### Calculated lattice parameter c and volume per atom of crystals of the WC type

Calculations with revPBE in VASP have given us the lattice parameter c and volume per atom of 6 crystals of the WC type, which are set out in the table below.

| crystal | c (Å) | volume per atom (Å³) |
|---|---|---|
| NbN | 2.8906 | 11.0 |
| AlRh | 3.8243 | 14.5 |
| AlAg | 4.4775 | 17.3 |
| CoAg | 4.6394 | 15.0 |
| AgRu | 4.8728 | 16.1 |
| AgIr | 4.9041 | 16.2 |

In most cases, the crystals whose volume per atom is larger are also those whose lattice parameter c is larger. This tendency does not hold everywhere. AlAg has a larger volume per atom than AgRu (17.3 Å³ against 16.1 Å³), yet its lattice parameter c of 4.4775 Å is smaller than the 4.8728 Å of AgRu. The lattice parameter c ranges from 2.8906 Å for NbN up to 4.9041 Å for AgIr.